**Fermi velocity, volume per atom, maximum zone-centre phonon frequency without LO shift and density of crystals of two elements from calculation**

We report the Fermi velocity, volume per atom, maximum zone-centre phonon frequency without LO shift and density of 17 crystals of two elements. Each value was calculated with vdW-DF-cx, as implemented in SIESTA.

```
crystal     structure  mean Fermi velocity (×10⁵ m/s)  volume per atom (Å³)  max. phonon at Γ, no LO shift (cm⁻¹)  density (g/cm³)
LuH2         fluorite                             7.2                  10.2                               1246.46            9.578
TaC         rock salt                             9.6                  11.1                                557.49           14.495
HfB         rock salt                             6.9                  13.9                                468.45           11.301
MgSc        CsCl type                             3.2                  22.8                                271.83            2.520
LaMg3           Fm-3m                             5.5                  26.1                                252.84            3.374
CuIr           P4/mmm                             3.4                  13.1                                250.81           16.236
TiCo        CsCl type                             3.2                  12.8                                240.08            6.930
Zn2Au          I4/mmm                            12.1                  14.9                                227.92           12.199
TaMo        CsCl type                             8.2                  16.5                                226.24           13.975
AgPt           P4/nmm                             4.1                  15.9                                189.26           15.775
GaGe      zinc blende                             7.4                  24.0                                187.61            4.926
YIn3       Cu3Au type                             7.4                  24.1                                168.31            7.450
SnTe2       CdI2 type                             9.1                  31.5                                145.95            6.568
YHg         CsCl type                             3.1                  24.2                                119.73            9.932
LuAu        CsCl type                             7.2                  21.0                                103.01           14.671
In2Pb    antifluorite                             6.8                  32.7                                 93.06            7.383
TlBi2          P6/mmm                            10.5                  32.0                                 77.95           10.776
```

- The maximum zone-centre phonon frequency without LO shift spans from 77.95 cm⁻¹ for TlBi2 to 1246.46 cm⁻¹ for LuH2.
- Where the volume per atom is larger, the maximum zone-centre phonon frequency without LO shift is usually lower.
- Compared with AgPt, LaMg3 has a larger volume per atom (26.1 Å³ against 15.9 Å³) but a higher maximum zone-centre phonon frequency without LO shift (252.84 cm⁻¹ against 189.26 cm⁻¹), contrary to the trend.